# Films that contain tantalum: work function and density of states near the Fermi level

We used SIESTA with optB88-vdW to calculate the work function and density of states near the Fermi level of 6 films that contain tantalum. The table shows the values. We took the structures from earlier relaxations with r2SCAN.

| crystal | crystal structure | film | work function (eV) | DOS within 0.2 eV of the Fermi level (states/eV per atom) |
|---|---|---|---|---|
| Ta8Co(110) | I4/mmm | 13.5 Å | 4.5 | 0.944 |
| Ta3WMo2(110) | P4/mmm | 9.0 Å | 4.4 | 0.859 |
| TaAlCu2(110) | P4/mmm | 10.1 Å | 4.3 | 0.611 |
| TaMoN(101) | P4/nmm | 5.7 Å | 4.3 | 0.759 |
| Ta2NbC3(10-10) | P-3m1 | 10.9 Å | 4.1 | 0.416 |
| TiTaC(11-20) | P3m1 | 7.6 Å | 3.1 | 0.755 |

Crystals with a larger work function mostly have a higher density of states near the Fermi level as well. TaAlCu2(110) and TiTaC(11-20) go against this tendency. The work function of TaAlCu2(110) is larger (4.3 eV against 3.1 eV), yet its density of states near the Fermi level is lower (0.611 states/eV per atom against 0.755 states/eV per atom). Of all entries, Ta8Co(110) has the highest density of states near the Fermi level (0.944 states/eV per atom). Ta2NbC3(10-10) has the lowest (0.416 states/eV per atom).